This section collects the effective hole mass and density of 18 crystals that contain tantalum. Every value was obtained from PBEsol calculations carried out in VASP.

```
crystal       structure  hole mass (mₑ)  density (g/cm³)
TaGaC2           P6_3mc             1.0            8.668
TaNbAl2O8          Pnc2             1.4            6.289
LaTaSi2O8         I-4m2             1.2            5.934
TaAgN2             R-3m             0.6           10.664
LaTa3Pb3O12         R3m             0.9            9.943
TaVO5                Pm             1.9            5.999
RbLiTa2O6           R3m             1.5            7.166
TaAl2PO8             P2             1.8            6.030
Cs2TaAgS4          Fddd             1.6            4.494
LiTaTe2        P6_3/mmc             0.9            8.368
YTaNbAlO8            P2             1.9            6.285
Ta3SbN4O4            Cm             1.2            8.006
Sr2TaBiO6          C2/m             0.5            7.488
La2ScTaO7          Cmmm             1.3            6.648
YTaO4            P2_1/c             3.4            7.113
Sr5Ta2Nb2O15      P-3m1             1.4            6.436
TaNb3Ru4Sb4       P-43m             0.7            9.775
TaAlC2           P6_3mc             0.7            7.465
```

At 3.4 mₑ, the effective hole mass of YTaO4 is largest among these crystals, and at 0.5 mₑ, that of Sr2TaBiO6 is smallest. The density and the effective hole mass broadly move in opposite directions. Where the density is higher, the effective hole mass is usually smaller. Comparing YTaO4 with LaTaSi2O8 shows a departure from the tendency: YTaO4 has the higher density (7.113 g/cm³ versus 5.934 g/cm³) but the larger effective hole mass (3.4 mₑ versus 1.2 mₑ). Although the density of RbLiTa2O6 (7.166 g/cm³) is close to that of YTaO4 (7.113 g/cm³), the effective hole mass is 1.5 mₑ for the one and 3.4 mₑ for the other.